# Calculated values of longitudinal speed of sound and effective hole mass for a set of crystals that contain chlorine

We ran r2SCAN calculations in GPAW 26.7.0 for 8 crystals that contain chlorine, and the table shows the resulting longitudinal speed of sound and effective hole mass.

```json
[
  {"crystal": "CsPbCl3 (cubic perovskite)", "longitudinal speed of sound (km/s)": 3.111, "hole mass (mₑ)": 0.21},
  {"crystal": "Li4BrCl3 (Pm-3m)", "longitudinal speed of sound (km/s)": 5.060, "hole mass (mₑ)": 1.10},
  {"crystal": "CsGeCl3 (cubic perovskite)", "longitudinal speed of sound (km/s)": 3.932, "hole mass (mₑ)": 0.09},
  {"crystal": "CuCl (zinc blende)", "longitudinal speed of sound (km/s)": 4.034, "hole mass (mₑ)": 1.01},
  {"crystal": "Li4Br3Cl (Pm-3m)", "longitudinal speed of sound (km/s)": 4.222, "hole mass (mₑ)": 0.98},
  {"crystal": "SrCl2 (fluorite)", "longitudinal speed of sound (km/s)": 4.353, "hole mass (mₑ)": 1.10},
  {"crystal": "LiCl (rock salt)", "longitudinal speed of sound (km/s)": 5.760, "hole mass (mₑ)": 1.18},
  {"crystal": "KPbCl3 (cubic perovskite)", "longitudinal speed of sound (km/s)": 3.362, "hole mass (mₑ)": 0.20}
]
```

- As a rule of thumb for this set, the higher the longitudinal speed of sound, the larger the effective hole mass, with some exceptions.
- An example that goes the other way: the longitudinal speed of sound of CsGeCl3 (3.932 km/s) is higher than that of CsPbCl3 (3.111 km/s), and still CsGeCl3 has a smaller effective hole mass, 0.09 mₑ compared with 0.21 mₑ.
- Averaged over the 3 crystals that contain lithium, the longitudinal speed of sound is 5.014 km/s. For the remaining crystals it is 3.758 km/s.